### The electron affinity, band gap and ionisation energy of films with (11-20) faces

This table holds calculated values, not measured ones: the electron affinity, band gap and ionisation energy of 13 films with (11-20) faces, obtained with optB88-vdW in CP2K. For the structures themselves I relied on a prior relaxation with PBEsol.

```json
[
  {"crystal": "LaYO3(11-20)", "crystal structure": "P3m1", "film": "3.8 Å", "electron affinity (eV)": 1.8, "band gap (eV)": 2.8, "ionisation energy (eV)": 4.58},
  {"crystal": "SnC(11-20)", "crystal structure": "wurtzite", "film": "7.1 Å, H-capped", "electron affinity (eV)": 2.1, "band gap (eV)": 3.0, "ionisation energy (eV)": 5.03},
  {"crystal": "LiNbO3(11-20)", "crystal structure": "R3c", "film": "5.1 Å", "electron affinity (eV)": 3.0, "band gap (eV)": 3.6, "ionisation energy (eV)": 6.59},
  {"crystal": "Na4HgP2(11-20)", "crystal structure": "R-3m", "film": "12.4 Å", "electron affinity (eV)": 3.3, "band gap (eV)": 0.5, "ionisation energy (eV)": 3.77},
  {"crystal": "Zn5SeS4(11-20)", "crystal structure": "R3m", "film": "3.8 Å", "electron affinity (eV)": 3.4, "band gap (eV)": 2.8, "ionisation energy (eV)": 6.26},
  {"crystal": "SrAlGeH(11-20)", "crystal structure": "P3m1", "film": "8.5 Å", "electron affinity (eV)": 3.5, "band gap (eV)": 0.6, "ionisation energy (eV)": 4.10},
  {"crystal": "Ga5As4P(11-20)", "crystal structure": "R3m", "film": "4.0 Å", "electron affinity (eV)": 3.8, "band gap (eV)": 1.6, "ionisation energy (eV)": 5.40},
  {"crystal": "Ga3SbAs2(11-20)", "crystal structure": "P3m1", "film": "4.1 Å", "electron affinity (eV)": 3.9, "band gap (eV)": 1.2, "ionisation energy (eV)": 5.15},
  {"crystal": "AlInSbAs(11-20)", "crystal structure": "R3m", "film": "8.6 Å", "electron affinity (eV)": 4.1, "band gap (eV)": 0.9, "ionisation energy (eV)": 5.04},
  {"crystal": "AlTlAsP(11-20)", "crystal structure": "P3m1", "film": "8.2 Å", "electron affinity (eV)": 4.4, "band gap (eV)": 1.2, "ionisation energy (eV)": 5.54},
  {"crystal": "Al2GaP3(11-20)", "crystal structure": "P3m1", "film": "7.7 Å", "electron affinity (eV)": 4.4, "band gap (eV)": 1.4, "ionisation energy (eV)": 5.81},
  {"crystal": "Ga3In2As5(11-20)", "crystal structure": "R3m", "film": "6.2 Å", "electron affinity (eV)": 4.6, "band gap (eV)": 0.3, "ionisation energy (eV)": 4.98},
  {"crystal": "AlGa4As3P2(11-20)", "crystal structure": "R3m", "film": "5.9 Å", "electron affinity (eV)": 5.0, "band gap (eV)": 0.3, "ionisation energy (eV)": 5.36}
]
```

On the whole, the band gap is smaller where the electron affinity is larger, though not in every case. Al2GaP3(11-20) and Na4HgP2(11-20) go against this: with 4.4 eV against 3.3 eV, Al2GaP3(11-20) has the larger electron affinity, while its band gap (1.4 eV) is larger than that of Na4HgP2(11-20) (0.5 eV). If I take the 6 crystals that contain arsenic, their band gaps average 0.9 eV. For the rest of the table the average is 2.1 eV.